This section collects the maximum shift of a host atom and defect formation energy of 6 copper interstitials in crystals that contain antimony. Every value was obtained from r2SCAN calculations carried out in the unnamed plane-wave code.

```
crystal     crystal structure                             defect  max. shift of a host atom (Å)  defect formation energy (eV)
AlIn5Sb4N2                 Pm  Cu interstitial, cell of 25 atoms                           0.26                           0.7
Ag10SbPS8                  Cm  Cu interstitial, cell of 41 atoms                           0.42                           1.1
Ga3InSb3As               Amm2  Cu interstitial, cell of 33 atoms                           0.17                           1.4
ScPdSb           half-Heusler  Cu interstitial, cell of 25 atoms                           0.04                           1.5
AlBSb2                    R3m  Cu interstitial, cell of 29 atoms                           0.10                           1.6
BSb               zinc blende  Cu interstitial, cell of 33 atoms                           0.08                           3.0
```

At 3.0 eV, the defect formation energy of the Cu interstitial in BSb is highest among these crystals, and at 0.7 eV, that of the Cu interstitial in AlIn5Sb4N2 is lowest. On the whole, the defect formation energy runs against the maximum shift of a host atom, with crystals of larger maximum shift of a host atom mostly showing a lower defect formation energy. Comparing the Cu interstitial in Ag10SbPS8 with the Cu interstitial in AlIn5Sb4N2 shows a departure from the tendency: the Cu interstitial in Ag10SbPS8 has the larger maximum shift of a host atom (0.42 Å versus 0.26 Å) but the higher defect formation energy (1.1 eV versus 0.7 eV). All defects considered here are neutral. Their energies are given for atoms exchanged with the pure elements.